The table below gives the work function, surface energy and mean nearest-neighbour distance of 15 films with (010) faces, calculated with r2SCAN in VASP 6.6.1.

| crystal | crystal structure | film | work function (eV) | surface energy (J/m²) | mean nearest-neighbour distance (Å) |
|---|---|---|---|---|---|
| MgZn2CdO4(010) | Amm2 | 3.9 Å | 5.8 | 2.8 | 1.9416 |
| CoNiSi2(010) | Pmn2_1 | 5.2 Å | 5.0 | 2.8 | 2.2518 |
| Al2Ru(010) | Fddd | 12.0 Å | 4.9 | 2.6 | 2.5506 |
| PdPtSi2(010) | Pmc2_1 | 12.0 Å | 4.8 | 2.1 | 2.3999 |
| TiAl2(010) | Pmmn | 3.7 Å | 3.8 | 1.6 | 2.6652 |
| ZrHfN2(010) | Pmmn | 6.8 Å | 2.0 | 1.6 | 2.1973 |
| IrRuO4(010) | Cmmm | 9.5 Å | 6.0 | 1.6 | 1.9436 |
| HfPtSi2(010) | Pmn2_1 | 5.7 Å | 4.6 | 1.5 | 2.4589 |
| TaWO4(010) | Cmmm | 14.1 Å | 4.9 | 1.4 | 1.9724 |
| Al5Cu4Au(010) | Cm | 4.1 Å | 4.7 | 1.3 | 2.5020 |
| ZrGa2(010) | Cmmm | 12.8 Å | 3.9 | 1.3 | 2.7864 |
| PdGe(010) | Pnma | 7.0 Å | 4.5 | 1.2 | 2.4580 |
| Ag3O4(010) | P2_1/c | 13.8 Å | 6.2 | 1.1 | 2.0215 |
| Ag2PdO2(010) | Immm | 9.1 Å | 4.9 | 0.9 | 2.1426 |
| CuAg2Sn(010) | P2_1/m | 9.1 Å | 4.5 | 0.7 | 2.6989 |

The largest work function belongs to Ag3O4(010) (6.2 eV), and the smallest work function to ZrHfN2(010) (2.0 eV). The work function and the mean nearest-neighbour distance tend to move in opposite directions: crystals with a larger work function mostly show a smaller mean nearest-neighbour distance. This does not hold for Al2Ru(010) and ZrHfN2(010). The work function of Al2Ru(010) is larger, at 4.9 eV against 2.0 eV, but its mean nearest-neighbour distance is larger, at 2.5506 Å against 2.1973 Å. Of the crystals in the table, 5 contain oxygen. Their mean work function is 5.6 eV, while that of the others is 4.3 eV.